For 6 boron-doped crystals, density of states near the Fermi level and maximum atomic spin moment were calculated with PBEsol in the unnamed plane-wave code and are given in the table.

| crystal | crystal structure | defect | DOS within 0.4 eV of the Fermi level (states/eV per atom) | max. spin moment of an atom (μB) |
|---|---|---|---|---|
| FeAg3C6N6 | P-31m | B-doped, cell of 32 atoms | 0.3 | 0.579 |
| Sr3MnN3 | P6_3/m | B-doped, cell of 28 atoms | 0.4 | 0.866 |
| Mn3SnC | Pm-3m | B-doped, cell of 35 atoms | 0.8 | 1.059 |
| Co3CuN | Pm-3m | B-doped, cell of 40 atoms | 1.1 | 1.331 |
| Fe4CoNi2Pt | P4/mmm | B-doped, cell of 32 atoms | 0.9 | 2.592 |
| NbMnC | Pnc2 | B-doped, cell of 24 atoms | 0.7 | 1.543 |

The highest density of states near the Fermi level was found for B-doped Co3CuN, at 1.1 states/eV per atom. The lowest density of states near the Fermi level was that of B-doped FeAg3C6N6, at 0.3 states/eV per atom. A tendency showed between density of states near the Fermi level and maximum atomic spin moment: the two mostly rose together. Against this tendency, B-doped Mn3SnC had a higher density of states near the Fermi level than B-doped NbMnC (0.8 states/eV per atom and 0.7 states/eV per atom) but a smaller maximum atomic spin moment (1.059 μB and 1.543 μB).